The table lists formation energies for 12 crystals of space group I-4m2, calculated with PBE in Quantum ESPRESSO. Mean atomic mass is fixed by the formula and is not a calculated quantity.

```
crystal    mean atomic mass (u)  formation energy (eV/atom)
AlGa2Bi2N                   100                       0.305
Al5As2N3                     33                      -0.708
LaSiGe                       80                      -0.660
In3SbN2                      82                       0.254
Ga3SbAs2                     80                      -0.255
Ga8P5N3                      47                      -0.235
TaAl2Ni                      73                      -0.220
AlGa4N5                      38                      -0.635
InPb                        161                       0.108
Hg5Te2S3                    135                      -0.115
W4BS                        130                       0.403
HfGeO4                       53                      -2.442
```

The table shows a tendency toward a higher mean atomic mass in crystals with a higher formation energy. Against the tendency: formation energy -0.235 eV/atom for Ga8P5N3 and -0.660 eV/atom for LaSiGe, mean atomic mass 47 u and 80 u. The mean atomic mass of Ga8P5N3 is thus lower despite its higher formation energy. Formation energy ranges from -2.442 eV/atom for HfGeO4 to 0.403 eV/atom for W4BS.